Electron affinity, surface energy and minimum direct gap in a set of films that contain nitrogen

Using the unnamed code with PBEsol, we calculated the electron affinity, surface energy and minimum direct gap for 17 films that contain nitrogen. The table shows what came out.

| crystal | crystal structure | film | electron affinity (eV) | surface energy (J/m²) | minimum direct gap (eV) |
|---|---|---|---|---|---|
| Li4HN(110) | I4_1/a | 3.4 Å | 1.5 | 0.8 | 1.3 |
| Li5NCl2(11-20) | R-3m | 9.0 Å | 1.9 | 0.5 | 1.7 |
| ScAlN2(010) | Pna2_1 | 10.3 Å | 2.0 | 1.9 | 2.4 |
| ScN(110) | zinc blende | 8.6 Å | 2.1 | 1.7 | 1.8 |
| Y3AlN4(11-20) | R-3m | 8.3 Å | 2.5 | 2.1 | 0.5 |
| AlBN2(11-20) | R3m | 8.5 Å | 2.6 | 1.3 | 2.6 |
| Hf2N2O(100) | C2/m | 17.8 Å | 3.0 | 1.7 | 2.0 |
| Hf2CN4(11-20) | P-3m1 | 7.0 Å | 3.0 | 1.4 | 2.1 |
| AlN(10-10) | wurtzite | 10.8 Å | 3.0 | 2.3 | 2.8 |
| ZnCN2(110) | I-42d | 12.4 Å | 3.0 | 0.4 | 3.5 |
| Al5GaN6(10-10) | P31m | 9.4 Å | 3.1 | 2.4 | 2.8 |
| LiGe2N3(110) | Cmc2_1 | 14.3 Å | 3.2 | 1.5 | 2.6 |
| Sc2AlInN4(11-20) | R-3m | 4.7 Å | 3.5 | 2.6 | 0.5 |
| GeN2(001) | Pa-3 | 11.7 Å | 3.8 | 1.8 | 1.7 |
| SiGeN2O(001) | P2_1 | 4.8 Å | 4.1 | 1.5 | 2.8 |
| SrTaNO2(010) | Pmc2_1 | 23.0 Å | 4.2 | 1.8 | 1.4 |
| Ga2AsN(11-20) | P3m1 | 7.2 Å | 4.2 | 0.2 | 0.7 |

The surface energy spans from 0.2 J/m² for Ga2AsN(11-20) to 2.6 J/m² for Sc2AlInN4(11-20). We see no clear link between the surface energy and the electron affinity among these crystals. Averaged over the 6 crystals that contain aluminium, the surface energy is 2.1 J/m². For the rest it is 1.2 J/m².